For 7 crystals of two elements, the maximum atomic spin moment, density and mean nearest-neighbour distance were calculated with PBE using Quantum ESPRESSO, and the results are collected in the table.

```
crystal  structure  max. spin moment of an atom (μB)  density (g/cm³)  mean nearest-neighbour distance (Å)
VAu4          I4/m                               1.9            16.23                                2.846
MnMo3         R-3m                               1.5             9.69                                2.663
Co3Rh         R-3m                               1.9             9.71                                2.503
MnCo        P4/mmm                               1.0             8.97                                2.451
FeCo        P2_1/m                               2.7             8.31                                2.431
CoO         Cmc2_1                               2.0             5.53                                1.932
Co4N         P-43m                               1.1             7.91                                1.765
```

The largest mean nearest-neighbour distance in the table was found for VAu4 (2.846 Å), the smallest mean nearest-neighbour distance for Co4N (1.765 Å). On the whole, the density was higher where the mean nearest-neighbour distance was larger, although the tendency was not strict. Against this tendency, MnMo3 had a larger mean nearest-neighbour distance than Co3Rh (2.663 Å against 2.503 Å) but a density that was lower (9.69 g/cm³ against 9.71 g/cm³).